# Films with (110) faces: electron affinity and ionisation energy

Below are PBEsol+D3(BJ) values of electron affinity and ionisation energy for 20 films with (110) faces, obtained with GPAW. Structures were relaxed beforehand with PBEsol.

| crystal | crystal structure | film | electron affinity (eV) | ionisation energy (eV) |
|---|---|---|---|---|
| Na2HF(110) | P4/mmm | 9.4 Å | 0.7 | 4.36 |
| Na4H3F(110) | P4/mmm | 4.7 Å | 0.9 | 4.20 |
| BeTe(110) | – | 12 Å, Te at the surface | 2.1 | 5.45 |
| Be3Te2Se(110) | – | 12 Å, Se at the surface | 2.5 | 5.23 |
| CaGeN2(110) | I-42d | 7.7 Å | 2.6 | 4.59 |
| Be3Te2S(110) | – | 12 Å, S at the surface | 2.8 | 5.01 |
| SiO2(110) | C222_1 | 4.4 Å | 2.8 | 8.35 |
| AlN(110) | zinc blende | 6.2 Å | 3.3 | 5.81 |
| Be3Te2O(110) | – | 12 Å, O at the surface | 3.5 | 4.22 |
| AlAgS2(110) | I-42d | 4.0 Å | 3.7 | 6.33 |
| LiInSe2(110) | I-42d | 6.3 Å | 3.7 | 5.55 |
| ZnS(110) | zinc blende | 17.0 Å | 3.8 | 6.04 |
| InAs(110) | zinc blende | 8.6 Å | 3.9 | 4.86 |
| GaN(110) | zinc blende | 6.4 Å | 4.2 | 5.88 |
| InCuSe2(110) | I-42d | 8.2 Å | 4.4 | 5.05 |
| AlAs(110) | – | 14 Å, As at the surface | 4.6 | 5.36 |
| Al7As5P2(110) | – | 14 Å, P at the surface | 4.7 | 5.41 |
| MgSiAs2(110) | I-42d | 6.3 Å | 4.7 | 5.10 |
| Sr2InPO6(110) | Fm-3m | 10.9 Å | 5.0 | 5.26 |
| ZnO(110) | rock salt | 6.0 Å | 5.3 | 5.30 |

- The electron affinity is largest for ZnO(110), at 5.3 eV, and smallest for Na2HF(110), at 0.7 eV.
- No clear trend links the ionisation energy to the electron affinity for these crystals.
- Averaged over the 4 crystals that contain arsenic, the electron affinity is 4.5 eV. The remaining crystals average 3.2 eV.